# Calculated volume per atom and net spin moment per atom outside the frozen 4f shells of crystals that contain manganese

This table contains 8 crystals that contain manganese. Their volume per atom and net spin moment per atom outside the frozen 4f shells were computed with PBE in VASP 6.6.1. The mean atomic mass listed in the table is obtained from the formula alone.

\begin{tabular}{lrrr}
\hline
crystal & mean atomic mass (u) & volume per atom (Å³) & net moment per atom, without frozen 4f (μB) \\
\hline
Pr4MnOs (I-4m2) & 135 & 28.8 & 0.00 \\
Ho3Sc3MnP4 (P6\_3mc) & 73 & 19.6 & 0.07 \\
TbMnGe2 (Immm) & 90 & 19.0 & 0.62 \\
PrMn6In2Sn4 (P6/mmm) & 90 & 18.6 & 0.00 \\
Sm2Mn3Si6 (Amm2) & 58 & 17.4 & 0.37 \\
Tm4Mn12Ge (Im-3m) & 83 & 16.4 & 0.20 \\
TmTa4Mn8 (I4/mmm) & 102 & 14.5 & 0.00 \\
PrTmMn7P4 (Pmn2\_1) & 63 & 14.3 & 0.98 \\
\hline
\end{tabular}

As a rule, crystals whose net spin moment per atom outside the frozen 4f shells is larger have a lower mean atomic mass. An exception is formed by TbMnGe2 and Ho3Sc3MnP4: TbMnGe2 has the larger net spin moment per atom outside the frozen 4f shells (0.62 μB against 0.07 μB), yet its mean atomic mass is higher (90 u against 73 u).